## Overview of the calculated gap between filled and empty levels and maximum shift of a host atom of magnesium interstitials

Calculations with PBE, carried out in VASP, provided the gap between filled and empty levels and maximum shift of a host atom of the 11 magnesium interstitials given in the table.

```
crystal      crystal structure                                                                       defect  gap between filled and empty levels (eV)  max. shift of a host atom (Å)
Mg2Zn2HgTe5                R3m                                            Mg interstitial, cell of 31 atoms                                     0.426                           1.95
MgSiN2                  Pna2_1                                            Mg interstitial, cell of 33 atoms                                     1.728                           1.57
MgCd3S4                   Amm2                                            Mg interstitial, cell of 33 atoms                                     0.298                           1.36
RbMgF3        cubic perovskite                                            Mg interstitial, cell of 36 atoms                                     1.959                           1.16
Rb2CaMgF6                Fm-3m                                            Mg interstitial, cell of 31 atoms                                     1.553                           1.13
Mg2Zn3O5                   R3m                                            Mg interstitial, cell of 31 atoms                                     0.516                           0.82
ScAlMgO4                   R3m  Mg interstitial, +0.5% biaxial strain in the (0001) plane, cell of 29 atoms                                     0.236                           0.44
Mg3P2                     Ia-3                                            Mg interstitial, cell of 41 atoms                                     0.000                           0.25
MgO                   P6_3/mmc                                            Mg interstitial, cell of 33 atoms                                     0.000                           0.20
Mg2SeS                   F-43m                                            Mg interstitial, cell of 33 atoms                                     0.000                           0.20
MgTe                  wurtzite                                            Mg interstitial, cell of 37 atoms                                     0.091                           0.08
```

In general, a larger gap between filled and empty levels is accompanied by a larger maximum shift of a host atom. An exception to this trend is the Mg interstitial in RbMgF3: its gap between filled and empty levels is larger than that of the Mg interstitial in Mg2Zn2HgTe5 (1.959 eV vs 0.426 eV), yet its maximum shift of a host atom is smaller (1.16 Å vs 1.95 Å).